**Elastic constant C44, density and elastic constant C11 in crystals of the CsCl type**

For 11 crystals of the CsCl type, the elastic constant C44, density and elastic constant C11 given below were obtained from AM05 calculations performed in VASP.

| crystal | C44 (GPa) | density (g/cm³) | C11 (GPa) |
|---|---|---|---|
| HfOs | 115 | 18.426 | 442.75 |
| TiRu | 96 | 8.795 | 453.03 |
| ScRu | 48 | 7.632 | 253.28 |
| HfRu | 88 | 14.184 | 410.79 |
| OsSi | 112 | 14.407 | 641.57 |
| TiOs | 129 | 13.843 | 501.37 |
| FeCo | 147 | 8.734 | 294.37 |
| RuGe | 59 | 10.709 | 447.24 |
| LiCu | 46 | 4.726 | 41.49 |
| WMo | 131 | 15.028 | 530.49 |
| CuAg | 83 | 10.145 | 133.43 |

For the majority of entries, a higher density is accompanied by a higher elastic constant C11. The tendency does not hold for HfOs relative to TiOs: with 18.426 g/cm³ against 13.843 g/cm³, HfOs has the higher density, but its elastic constant C11 of 442.75 GPa is lower than that of TiOs, 501.37 GPa. A similar departure occurs for HfRu and TiRu. Although HfRu has the higher density (14.184 g/cm³, compared with 8.795 g/cm³ for TiRu), the elastic constant C11 of HfRu is lower, at 410.79 GPa against 453.03 GPa. The density ranges from 4.726 g/cm³ for LiCu to 18.426 g/cm³ for HfOs.